**Films that contain oxygen: surface energy and minimum direct gap**

Values of surface energy and minimum direct gap were computed with PBE in CP2K for 7 films that contain oxygen. They are listed below.

```
crystal	crystal structure	film	surface energy (J/m²)	minimum direct gap (eV)
TeO2(001)	P2_12_12_1	13.2 Å	0.48	3.0
TiO2(101)	rutile	5.0 Å	0.79	2.5
YTaO4(010)	P2/c	16.6 Å	0.61	4.2
Ta2O5(010)	Cmmm	12.9 Å	0.63	2.1
LaCuO2(11-20)	R-3m	9.6 Å	0.74	2.1
MgO(10-10)	P6_3/mmc	18.3 Å	1.08	3.1
Li6TeO6(10-11)	R-3	10.0 Å	0.50	2.6
```

A clear trend of the minimum direct gap with the surface energy is not found for these crystals. MgO(10-10) has the highest surface energy (1.08 J/m²) and TeO2(001) the lowest (0.48 J/m²).